For 13 crystals that contain sulfur, we worked out the minimum direct gap, formation energy and volume per atom. The method was HSE06, and the program was the unnamed code. The table shows the values. The mean atomic mass is fixed by the formula. The calculations do not change it.

| crystal | minimum direct gap (eV) | formation energy (eV/atom) | mean atomic mass (u) | volume per atom (Å³) |
|---|---|---|---|---|
| AgSbS (Pnma) | 0.925 | −0.157 | 87 | 27.465 |
| HgPbS2 (P-4m2) | 1.645 | −0.269 | 118 | 30.632 |
| Cu2GeSe2S (Cmc2_1) | 1.122 | −0.364 | 65 | 20.729 |
| ZnAg2GeSe2S2 (Fmm2) | 1.063 | −0.435 | 72 | 23.405 |
| CdHg2Se2S (Cmc2_1) | 0.587 | −0.452 | 117 | 28.100 |
| GaInAg2S4 (I-4) | 1.853 | −0.604 | 66 | 23.269 |
| ZnAlPS (R3m) | 3.078 | −0.861 | 39 | 20.212 |
| Zn3Cd2SeS4 (I-4m2) | 2.285 | −0.868 | 63 | 22.639 |
| MgHgS2 (Cm) | 2.043 | −0.907 | 72 | 24.221 |
| SrAg2S2 (I4_1/amd) | 3.078 | −1.027 | 73 | 24.297 |
| MgCdS2 (P4/mmm) | 2.503 | −1.095 | 50 | 19.086 |
| Mg2CdSeS2 (Cmc2_1) | 3.382 | −1.282 | 51 | 24.683 |
| Mg5SeS4 (C2/m) | 3.509 | −1.547 | 33 | 18.088 |

Of all the crystals, AgSbS has the highest formation energy (−0.157 eV/atom). Mg5SeS4 has the lowest formation energy (−1.547 eV/atom). Crystals with a larger minimum direct gap mostly have a lower formation energy. This is a trend, not a strict rule. HgPbS2 and CdHg2Se2S go against this trend. The minimum direct gap of HgPbS2 is larger (1.645 eV against 0.587 eV). But its formation energy is higher (−0.269 eV/atom against −0.452 eV/atom). Not all of these crystals may be possible to make. Calculations like these cannot tell. Some exist only on paper.